The calculations used r2SCAN in the unnamed plane-wave code and cover 12 crystals of space group P4/mmm. For each, the table gives the c-axis product of resistivity and mean free path, mean nearest-neighbour distance and Drude plasma energy.

```
crystal   c-axis product of resistivity and mean free path (×10⁻¹⁶ Ω m²)  mean nearest-neighbour distance (Å)  Drude plasma energy (eV)
Zn2CuPd                                                            8.088                                 2.56                     8.148
HfNbCN                                                             7.262                                 2.25                     7.473
Pd2SiGe                                                            8.630                                 2.62                     6.778
TiMo5                                                             10.496                                 2.72                     6.457
TiTaSi2                                                            8.972                                 2.72                     6.301
NiCu2Pt                                                           10.091                                 2.57                     6.122
ZrTaAl2                                                           12.872                                 2.88                     5.337
TiAg3                                                             12.958                                 2.85                     5.286
AlGaIr2                                                           22.076                                 2.60                     4.614
TiAl3Ni2                                                          16.430                                 2.53                     4.490
Ti3Cu2W                                                           12.819                                 2.67                     4.277
WMoSi4                                                            48.397                                 2.59                     2.473
```

The largest c-axis product of resistivity and mean free path in the table belongs to WMoSi4, at 48.397 ×10⁻¹⁶ Ω m², and the smallest c-axis product of resistivity and mean free path to HfNbCN, at 7.262 ×10⁻¹⁶ Ω m². The c-axis product of resistivity and mean free path mostly decreases as the Drude plasma energy increases, so a higher Drude plasma energy usually means a smaller c-axis product of resistivity and mean free path. The tendency does not hold for TiAg3 and Ti3Cu2W. Although TiAg3 has a higher Drude plasma energy, 5.286 eV compared with 4.277 eV, its c-axis product of resistivity and mean free path of 12.958 ×10⁻¹⁶ Ω m² is larger than the 12.819 ×10⁻¹⁶ Ω m² of Ti3Cu2W.